Calculations with r2SCAN in GPAW give the maximum atomic spin moment, density of states near the Fermi level and band gap of the 12 crystals that contain oxygen listed below. The geometries are those obtained by relaxing each crystal with PBEsol. No calculation enters the mean atomic mass, which is fixed by the formula of each crystal. Not all of these crystals are necessarily accessible. Calculations like these cannot decide that, and some structures exist only on paper.

| crystal | max. spin moment of an atom (μB) | DOS within 0.2 eV of the Fermi level (states/eV per atom) | mean atomic mass (u) | band gap (eV) |
|---|---|---|---|---|
| LaFeO3 (R-3c) | 3.51 | 0.3 | 48.6 | 0.0 |
| TiTaO4 (Cmmm) | 0.45 | 0.4 | 48.8 | 0.0 |
| BaYMnCuO5 (P4mm) | 3.45 | 0.2 | 47.2 | 0.0 |
| NiO (zinc blende) | 1.63 | 0.7 | 37.3 | 0.0 |
| BaYFeCuO5 (P4mm) | 3.87 | 0.1 | 47.3 | 0.0 |
| CoO (rock salt) | 2.64 | 1.7 | 37.5 | 0.0 |
| SrFeO3 (cubic perovskite) | 3.28 | 0.2 | 38.3 | 0.0 |
| BiFeO3 (R3c) | 3.99 | 0.3 | 62.6 | 0.0 |
| Ba2SrRuO6 (R-3) | 1.43 | 0.5 | 55.9 | 0.0 |
| Ba2NbFeO6 (P4/mmm) | 3.93 | 0.1 | 51.9 | 0.0 |
| NbFeSn2O6 (P4/mmm) | 3.98 | 0.1 | 48.2 | 0.0 |
| GaCuO2 (P-6m2) | 0.00 | 0.6 | 41.3 | 0.0 |

The maximum atomic spin moment and the density of states near the Fermi level tend to move in opposite directions: a larger maximum atomic spin moment usually comes with a lower density of states near the Fermi level. CoO and TiTaO4 go against the tendency. With 2.64 μB against 0.45 μB, the maximum atomic spin moment of CoO is larger, while its density of states near the Fermi level, 1.7 states/eV per atom, is higher than that of TiTaO4, 0.4 states/eV per atom. Among the 6 crystals that contain iron, the mean maximum atomic spin moment is 3.76 μB. The other crystals give a mean of 1.60 μB.